### Computed band gap and formation energy for crystals that contain magnesium

What follows are the calculated band gap and formation energy of 6 crystals that contain magnesium. The method was PW91, and the program was VASP.

| crystal | structure | band gap (eV) | formation energy (eV/atom) |
|---|---|---|---|
| MgAg4Ge | P-6m2 | 0.0 | -0.03 |
| LiMgPt4 | P-6 | 0.0 | -0.56 |
| Mg2Zn2SeS3 | P3m1 | 1.9 | -1.11 |
| MgO | rock salt | 4.6 | -2.83 |
| CaMg3F8 | Pm-3m | 6.2 | -3.55 |
| Ca3MgF8 | Pm-3m | 6.5 | -3.83 |

The formation energy is highest for MgAg4Ge (-0.03 eV/atom) and lowest for Ca3MgF8 (-3.83 eV/atom). Crystals with a higher formation energy tend to have a smaller band gap.